# Calculated elastic constant C33, elastic constant C44 and basal-plane thermal expansion coefficient at 300 K of crystals that contain nickel

This table contains 13 crystals that contain nickel. Their elastic constant C33, elastic constant C44 and basal-plane thermal expansion coefficient at 300 K were computed with PET-OMAD-S in UPET.

| crystal | structure | C33 (GPa) | C44 (GPa) | basal-plane thermal expansion coefficient at 300 K (×10⁻⁶/K) |
|---|---|---|---|---|
| Ni3Pb2S2 | R-3m | 101.65 | 33.95 | 0 |
| NiTe | NiAs type | 146.11 | 35.59 | 11 |
| NiCuSb2 | P-3m1 | 152.92 | 42.53 | 15 |
| NiSb | NiAs type | 173.82 | 64.42 | 15 |
| Al3Ni | P-6m2 | 211.33 | 31.91 | 28 |
| NiAs | NiAs type | 211.50 | 53.20 | 10 |
| AlNiCu | P3m1 | 309.91 | 56.17 | 14 |
| NiCu | R-3m | 333.97 | 59.58 | 12 |
| TaNi3 | I4/mmm | 335.60 | 131.61 | 6 |
| Co3NiSi4 | R3 | 369.29 | 102.19 | 9 |
| NiRu2Mo | P-6m2 | 479.12 | 95.32 | 8 |
| NiRu3 | P-6m2 | 514.32 | 117.28 | 6 |
| NiIrRu2 | P-6m2 | 521.66 | 114.74 | 6 |

A higher elastic constant C44 is in general accompanied by a higher elastic constant C33. One departure is seen for NiTe, whose elastic constant C44 of 35.59 GPa is higher than the 31.91 GPa of Al3Ni, while its elastic constant C33 of 146.11 GPa is lower than the 211.33 GPa of Al3Ni. The mean elastic constant C44 is 109.11 GPa among the 3 crystals that contain ruthenium and 61.12 GPa among the others.